The table lists the maximum atomic spin moments of 11 crystals of space group P4mm, calculated with PBEsol in SIESTA 5.4.2. The geometries used here came from an earlier relaxation with PBE. The mean atomic mass needed no calculation beyond the formula.

```
crystal        max. spin moment of an atom (μB)  mean atomic mass (u)
Fe2Ag3Pd3                                   3.4                  94.3
Fe2Co3Ag3                                   3.0                  76.5
Fe2Ni3Ag3                                   3.2                  76.4
FeCoNi9Pt                                   2.8                  69.8
MnCoNiCu                                    2.5                  59.0
Mn2FeCo2Ni2Cu                               3.1                  58.1
Fe2CoNi                                     2.5                  57.3
NbCr2RuN2                                   0.4                  54.3
NbCr2RuC2                                   0.5                  53.7
VInSi2S2                                    0.7                  47.7
NbVMo2O10                                   0.5                  35.4
```

At the top of the range in maximum atomic spin moment stood Fe2Ag3Pd3 with 3.4 μB, and at the bottom NbCr2RuN2 with 0.4 μB. Crystals with a higher mean atomic mass mostly had a larger maximum atomic spin moment as well. FeCoNi9Pt and Mn2FeCo2Ni2Cu went against this. FeCoNi9Pt had the higher mean atomic mass, 69.8 u against 58.1 u, but its maximum atomic spin moment, 2.8 μB, was smaller than the 3.1 μB of Mn2FeCo2Ni2Cu. For the crystals that contain niobium, 3 in all, the mean maximum atomic spin moment came to 0.5 μB. The others averaged 2.6 μB.